## Band gap and effective hole mass of crystals of space group C2/m from calculation

Calculations with GLLB-SC in GPAW supplied the band gap and effective hole mass shown here for 16 crystals of space group C2/m. Before the calculations, each structure was relaxed with r2SCAN.

| crystal | band gap (eV) | hole mass (mₑ) |
|---|---|---|
| YSc2N3 | 1.337 | 0.439 |
| AlIn3N4 | 1.391 | 1.000 |
| Mg2ZnCdSe2S2 | 1.581 | 0.508 |
| Sc3AlN4 | 1.653 | 0.482 |
| Mg3Zn2Cd3S8 | 1.769 | 0.592 |
| Mg3Zn2Pb3S8 | 1.886 | 0.408 |
| YScInN3 | 2.777 | 0.693 |
| SiSn3O8 | 3.529 | 1.770 |
| HfTi3O8 | 3.974 | 2.408 |
| Ti4Pb2O9F2 | 4.134 | 2.147 |
| Ba4NbInO8 | 4.350 | 1.901 |
| Ga4GeO8 | 4.589 | 3.723 |
| ZrSi2GeO8 | 5.883 | 1.848 |
| Si3SnO8 | 6.093 | 1.515 |
| ZrSi3O8 | 6.101 | 1.720 |
| Y2Ti2O7 | 6.371 | 2.076 |

In general, a larger effective hole mass goes with a larger band gap in this table. Consider HfTi3O8 and ZrSi3O8. Although the effective hole mass of HfTi3O8 is larger (2.408 mₑ against 1.720 mₑ), its band gap is smaller: 3.974 eV against 6.101 eV. Also against the trend: AlIn3N4 has a larger effective hole mass than Mg3Zn2Pb3S8 (1.000 mₑ vs. 0.408 mₑ) but a smaller band gap (1.391 eV vs. 1.886 eV). Values of effective hole mass range from 0.408 mₑ for Mg3Zn2Pb3S8 up to 3.723 mₑ for Ga4GeO8. Crystals that contain oxygen, 9 in all, reach a mean effective hole mass of 2.123 mₑ. The remaining ones come to 0.589 mₑ.